We calculated the volume per atom and density of 16 crystals that contain potassium with PET-OMat-S, using UPET 0.3.1, and list them in the following table. The listed mean atomic mass derives from composition alone, not from the calculations.

<table>
<tr><th>crystal</th><th>structure</th><th>volume per atom (Å³)</th><th>mean atomic mass (u)</th><th>density (g/cm³)</th></tr>
<tr><td>KLaPt2Sb2</td><td>Pmm2</td><td>27.1</td><td>135</td><td>8.3</td></tr>
<tr><td>KLuS2</td><td>R-3m</td><td>25.0</td><td>70</td><td>4.6</td></tr>
<tr><td>KNi2Se2</td><td>I4/mmm</td><td>20.4</td><td>63</td><td>5.1</td></tr>
<tr><td>RbKInAgCl6</td><td>F-43m</td><td>29.1</td><td>56</td><td>3.2</td></tr>
<tr><td>KScHf2O6</td><td>P4/mmm</td><td>13.4</td><td>54</td><td>6.6</td></tr>
<tr><td>CsK2GaCl6</td><td>Fm-3m</td><td>35.2</td><td>49</td><td>2.3</td></tr>
<tr><td>KTiAsCl2</td><td>P-6m2</td><td>28.3</td><td>47</td><td>2.7</td></tr>
<tr><td>KAlGe</td><td>P4/nmm</td><td>26.2</td><td>46</td><td>2.9</td></tr>
<tr><td>K5Br2N</td><td>P4/mmm</td><td>34.9</td><td>46</td><td>2.2</td></tr>
<tr><td>KLaAl8</td><td>C2/m</td><td>22.2</td><td>39</td><td>2.9</td></tr>
<tr><td>Rb2KGaF6</td><td>Fm-3m</td><td>18.1</td><td>39</td><td>3.6</td></tr>
<tr><td>KCl</td><td>rock salt</td><td>32.5</td><td>37</td><td>1.9</td></tr>
<tr><td>K5NaMnCl8</td><td>Immm</td><td>31.5</td><td>37</td><td>2.0</td></tr>
<tr><td>KNaCl2</td><td>P-3m1</td><td>27.6</td><td>33</td><td>2.0</td></tr>
<tr><td>KTi2AlO6</td><td>P4/mmm</td><td>11.5</td><td>26</td><td>3.7</td></tr>
<tr><td>K2FeCuH6</td><td>P4/mmm</td><td>11.3</td><td>20</td><td>3.0</td></tr>
</table>

The density is highest for KLaPt2Sb2, at 8.3 g/cm³, and lowest for KCl, at 1.9 g/cm³. Across the table, a larger volume per atom generally occurs with a lower density.

KLaPt2Sb2 runs against this trend: its volume per atom is larger than that of K2FeCuH6 (27.1 Å³ against 11.3 Å³), yet its density is higher (8.3 g/cm³ against 3.0 g/cm³). Although KLaPt2Sb2 has the larger volume per atom, its density exceeds that of K2FeCuH6. Its mean atomic mass of 135 u, compared with 20 u for K2FeCuH6, accounts for this. The 6 crystals that contain chlorine have a mean density of 2.4 g/cm³, the others one of 4.3 g/cm³. KLaPt2Sb2 and KNaCl2 nearly match in volume per atom (27.1 Å³, 27.6 Å³) but not in density (8.3 g/cm³, 2.0 g/cm³).

Calculations of this kind do not show whether all of these crystals can be made. Some of them exist only on paper.